**Results for crystals that contain strontium: formation energy, Poisson's ratio and bulk modulus**

The table lists the formation energy, Poisson's ratio and bulk modulus of 15 crystals that contain strontium, calculated with PBEsol in VASP.

| crystal | structure | formation energy (eV/atom) | Poisson's ratio | bulk modulus (GPa) |
|---|---|---|---|---|
| SrGa2 | P6/mmm | -0.520 | 0.2057 | 46.88 |
| SrCaH4 | Pmc2_1 | -0.599 | 0.2286 | 45.22 |
| SrIn2 | P6/mmm | -0.445 | 0.2297 | 35.91 |
| Sr2FeH6 | Fm-3m | -0.579 | 0.2348 | 54.56 |
| Sr2MnFeO6 | P4/mmm | -2.228 | 0.2380 | 168.17 |
| SrScGeH | P-6m2 | -0.606 | 0.2626 | 54.48 |
| Sr3SnTe4 | Pm-3m | -1.342 | 0.2642 | 37.30 |
| BaSrO2 | P4/mmm | -2.638 | 0.2690 | 84.25 |
| SrSn3Te4 | Pm-3m | -0.620 | 0.2752 | 44.73 |
| Sr2ScNbO6 | Amm2 | -3.190 | 0.2883 | 140.19 |
| SrF2 | fluorite | -3.964 | 0.2977 | 73.67 |
| BaSrGe | half-Heusler | -0.485 | 0.3013 | 25.45 |
| BaSrF4 | R-3m | -3.934 | 0.3137 | 67.56 |
| SrZnSbF | P4/nmm | -1.781 | 0.4032 | 50.64 |
| KSrIn3P4 | P-43m | -0.071 | 0.4057 | 42.71 |

The highest formation energy belongs to KSrIn3P4 (-0.071 eV/atom), the lowest to SrF2 (-3.964 eV/atom). The table shows a tendency for the bulk modulus to decrease as the formation energy increases. SrGa2 departs from this tendency: its formation energy is higher than that of Sr3SnTe4 (-0.520 eV/atom against -1.342 eV/atom), yet its bulk modulus is higher (46.88 GPa against 37.30 GPa). The 3 crystals that contain fluorine have a mean formation energy of -3.226 eV/atom, the others a mean of -1.110 eV/atom.